Calculated maximum zone-centre phonon frequency without LO shift and Debye temperature of crystals of space group R3m

This table lists the maximum zone-centre phonon frequency without LO shift and Debye temperature of 9 crystals of space group R3m, which I calculated with PET-OMat-S+D3(BJ) in UPET 0.3.1.

```
crystal,"max. phonon at Γ, no LO shift (cm⁻¹)",elastic Debye temperature (K)
Ga3In2N5,693.60,492
Al2PN,650.42,632
Si3Ge6Sn5,368.65,284
In4As3P,305.78,245
InBSbP,678.93,334
Mg2AsBr,340.15,200
Al5BiSb4,327.87,259
InAlSb2,306.82,210
AlGa4P5,458.36,441
```

I see a tendency for crystals with a higher Debye temperature to have a higher maximum zone-centre phonon frequency without LO shift too, with some exceptions. Against this tendency, the maximum zone-centre phonon frequency without LO shift of In4As3P (305.78 cm⁻¹) is lower than that of Mg2AsBr (340.15 cm⁻¹), although In4As3P has a higher Debye temperature (245 K against 200 K). Of all the crystals here, Al2PN has the highest Debye temperature (632 K) and Mg2AsBr the lowest Debye temperature (200 K).